### Computed band gap, energy above the bulk and electron affinity across sheets that contain sulfur

For 8 sheets that contain sulfur, band gap, energy above the bulk and electron affinity were calculated with Quantum ESPRESSO at the rVV10 level, and the results are collected below.

```
crystal            form  band gap (eV)  energy above the bulk (J/m²)  electron affinity (eV)
GeS            4 layers           1.44                         0.551                     3.7
PdS2           4 layers           0.22                         0.550                     4.9
GeSnBi4S8  single layer           0.70                         0.371                     5.4
HfS2           2 layers           0.75                         0.380                     6.0
Ge2SeS         4 layers           1.16                         0.522                     3.8
SnS            2 layers           1.22                         0.579                     3.5
MoS2       single layer           1.60                         0.470                     4.5
PtGeSe2S2  single layer           1.10                         0.448                     5.0
```

In general, the electron affinity is smaller where the energy above the bulk is higher, with some exceptions. For PdS2 and Ge2SeS, things go the other way: PdS2 leads in energy above the bulk with 0.550 J/m² against 0.522 J/m², but its electron affinity is larger, at 4.9 eV compared with 3.8 eV. At 0.579 J/m², the energy above the bulk of SnS is the highest in the set, while GeSnBi4S8 comes lowest with 0.371 J/m². Close in energy above the bulk, at 0.551 J/m² and 0.550 J/m², GeS and PdS2 still lie well apart in electron affinity, with 3.7 eV and 4.9 eV.